# Crystals of space group Pmm2: shear modulus and maximum zone-centre phonon frequency without LO shift from calculation

Using UPET 0.3.1, the shear modulus and maximum zone-centre phonon frequency without LO shift of the 11 crystals of space group Pmm2 collected in this table were computed with PET-MAD-S 1.6.

```
crystal     shear modulus (GPa)  max. phonon at Γ, no LO shift (cm⁻¹)
CdGeCS                       39                                 709.5
ZrWC2                       137                                 641.2
ZrHf3CN3                    149                                 586.0
Ti2TaNbSi4                   67                                 429.3
TaW3Si3Ge                    61                                 394.3
AlGaBiP                      31                                 381.1
Si5Ge8Pb3                    32                                 378.9
GaIn3Sb3P                    24                                 288.4
Mg3Zn5Te8                    18                                 277.7
TaNb3Sb4                     50                                 239.2
CdAg5Sn2                     19                                 151.4
```

In most cases, a higher maximum zone-centre phonon frequency without LO shift goes together with a higher shear modulus. Compared with Ti2TaNbSi4, CdGeCS has a higher maximum zone-centre phonon frequency without LO shift (709.5 cm⁻¹ vs. 429.3 cm⁻¹) and still a lower shear modulus (39 GPa vs. 67 GPa), contrary to the trend. Averaged over the 3 entries that contain carbon, the shear modulus is 108 GPa, whereas the remaining crystals average 38 GPa. Among these crystals, ZrHf3CN3 has the highest shear modulus, 149 GPa, and Mg3Zn5Te8 the lowest shear modulus, 18 GPa.